**Distance to the site's neighbours and substitution energy of sulfur-doped crystals that contain nitrogen**

What follows is a table of distance to the site's neighbours and substitution energy for 14 sulfur-doped crystals that contain nitrogen, computed with MACE-MPA-0 in MACE 0.3.16.

```
crystal     crystal structure                     defect  mean distance to neighbours (Å)  substitution energy (eV)
Ge3N4                  P6_3/m  S-doped, cell of 28 atoms                           2.2500                      1.71
BN                   wurtzite  S-doped, cell of 36 atoms                           1.8028                      6.30
Zr2N                 P4_2/mnm  S-doped, cell of 24 atoms                           2.4555                      1.49
Zr4C3N                   R-3m  S-doped, cell of 32 atoms                           2.5034                      0.96
Sc3AlN4                 Pm-3m  S-doped, cell of 32 atoms                           2.3838                      1.66
Al2GaIn2N5                R3m  S-doped, cell of 30 atoms                           2.4097                      0.28
YSc2N3                   Immm  S-doped, cell of 30 atoms                           2.5112                      0.23
AlGaPN                   Pmm2  S-doped, cell of 32 atoms                           2.3798                     -0.78
SiGe5N8                  R-3m  S-doped, cell of 28 atoms                           2.2565                      3.06
Ti8CN3                   Cmmm  S-doped, cell of 24 atoms                           2.2675                      1.88
TaNbN                    P31m  S-doped, cell of 27 atoms                           2.3452                      2.03
Nb2AlN3                  C2/m  S-doped, cell of 36 atoms                           2.4045                      1.77
Zr3CN                     R3c  S-doped, cell of 30 atoms                           2.4739                      0.85
B3PN2                    P3m1  S-doped, cell of 24 atoms                           1.8949                      1.85
```

The substitution energy is highest for S-doped BN (6.30 eV) and lowest for S-doped AlGaPN (-0.78 eV). The distance to the site's neighbours and the substitution energy mostly move in opposite directions here, with a larger distance to the site's neighbours usually meaning a lower substitution energy. The tendency does not hold for S-doped Zr2N and S-doped AlGaPN. Although S-doped Zr2N has a larger distance to the site's neighbours (2.4555 Å against 2.3798 Å), its substitution energy (1.49 eV) is higher than that of S-doped AlGaPN (-0.78 eV). The defect energies are for neutral defects, with atoms exchanged against the pure elements.